This entry covers 10 crystals of four elements. Their density and formation energy come from rev-vdW-DF2 calculations run in VASP 6.6.1. Keep in mind that the mean atomic mass comes straight from the formula, not from the calculations.

```
crystal	density (g/cm³)	formation energy (eV/atom)	mean atomic mass (u)
SrSiS2F2 (Pmn2_1)	3.0	-2.074	36
NiSiP2Se6 (C2)	4.7	-0.053	62
TiMo3Se4S4 (Pmm2)	5.6	-0.887	65
Hg4TeSO8 (P2)	7.1	-0.824	78
Ge2Sn2Se7S (Cm)	5.5	-0.231	81
Cd4TeSeS2 (Pmm2)	6.0	-0.362	90
VMo3Te4Se4 (Cm)	7.1	-0.457	97
GeSnBi2Se5 (R3m)	6.7	-0.341	112
TaNbTe3Se (P3m1)	7.9	-0.470	123
Ta3WTe6Se2 (P3m1)	9.0	-0.353	138
```

The highest density belongs to Ta3WTe6Se2, and the lowest to SrSiS2F2. In general, where the density is higher, the mean atomic mass is higher too, with some exceptions. It does not hold for Hg4TeSO8 and Cd4TeSeS2. Here the crystal with the higher density, Hg4TeSO8 (7.1 g/cm³ against 6.0 g/cm³), is also the one whose mean atomic mass is lower (78 u against 90 u). Compared with Hg4TeSO8, Cd4TeSeS2 has heavier atoms, yet it is less dense. That is because each of its atoms has more space, 24.83 Å³ against 18.32 Å³. Density is mean atomic mass over volume per atom, and here the volume term wins. For the 5 crystals that contain tellurium, the mean density is 7.4 g/cm³, while the other crystals average 5.1 g/cm³.